# Calculated maximum gap near the Fermi level and change in volume per atom of point defects in crystals that contain hafnium

The following table contains calculated values of the maximum gap near the Fermi level and change in volume per atom for 9 point defects in crystals that contain hafnium. The calculations were carried out in VASP with PBEsol.

\begin{tabular}{lrrrr}
\hline
crystal & crystal structure & defect & max. gap near the Fermi level (eV) & change in volume (\%) \\
\hline
Ba2ZrHfO6 & P4/mmm & Sr-doped, cell of 30 atoms & 3.30 & -0.595 \\
HfZnCu2Se4 & I-4 & Al-doped, cell of 32 atoms & 1.06 & 0.109 \\
HfWO5 & Pmm2 & 5\% N & 0.33 & 1.030 \\
HfZn2SnO6 & R3 & Cd-doped, cell of 40 atoms & 2.51 & 1.433 \\
Hf3Si3N8 & R3 & O-doped, cell of 28 atoms & 2.51 & 1.637 \\
Zr4HfO10 & I4/mmm & 12.5\% Y & 3.33 & 1.639 \\
HfCdB2O6 & R-3 & Bi-doped, cell of 40 atoms & 3.60 & 3.926 \\
Sr3HfTi2O9 & Cmmm & Bi-doped, cell of 30 atoms & 1.20 & 5.279 \\
HfTiO4 & C2/m & 25\% Bi & 1.90 & 5.423 \\
\hline
\end{tabular}

Of the crystals listed, HfTiO4 with 25% Bi has the largest change in volume per atom, at 5.423 %, and Sr-doped Ba2ZrHfO6 the smallest, at -0.595 %. The maximum gap near the Fermi level and the change in volume per atom do not appear to be related in any clear way here.